**Results table: change in volume per atom and density of states near the Fermi level of palladium-doped crystals that contain copper**

For 16 palladium-doped crystals that contain copper, the change in volume per atom and density of states near the Fermi level were calculated in VASP at the PBEsol level and are listed below.

```
crystal,crystal structure,defect,change in volume (%),DOS within 0.4 eV of the Fermi level (states/eV per atom)
Al2CuAu,P2_1/m,"Pd-doped, cell of 32 atoms",-0.9,0.252
MgCu4Sn,F-43m,"Pd-doped, cell of 24 atoms",1.3,0.257
Cu,fcc,"Pd-doped, cell of 27 atoms",1.4,0.269
InCu2Ag3,P-6m2,"Pd-doped, cell of 24 atoms",-0.7,0.280
Al4Ni3Cu,P4/mmm,"Pd-doped, cell of 32 atoms",1.3,0.318
AlCu,R-3m,"Pd-doped, cell of 32 atoms",0.3,0.320
Al2Cu,I4/mcm,"Pd-doped, cell of 24 atoms",1.3,0.359
Al6Cu2Ru,P-3m1,"Pd-doped, cell of 36 atoms",0.6,0.386
Cu3SbS4,I-42m,"Pd-doped, cell of 32 atoms",0.9,0.399
Cu3SbSe4,I-42m,"Pd-doped, cell of 32 atoms",0.6,0.429
Cu3Pt,Cu3Au type,"Pd-doped, cell of 32 atoms",0.9,0.447
Al2CuRu,Cmme,"Pd-doped, cell of 32 atoms",0.7,0.482
CuPt,R-3m,"Pd-doped, cell of 32 atoms",-0.2,0.500
CoCu,NiAs type,"Pd-doped, cell of 36 atoms",1.1,1.025
AlNi6Cu,P4/mmm,"Pd-doped, cell of 32 atoms",1.0,1.144
NiCu,P4/mmm,"Pd-doped, cell of 32 atoms",1.4,1.512
```

The highest density of states near the Fermi level in the table belongs to Pd-doped NiCu (1.512 states/eV per atom), the lowest to Pd-doped Al2CuAu (0.252 states/eV per atom). In this set, knowing the density of states near the Fermi level of a crystal says little about its change in volume per atom.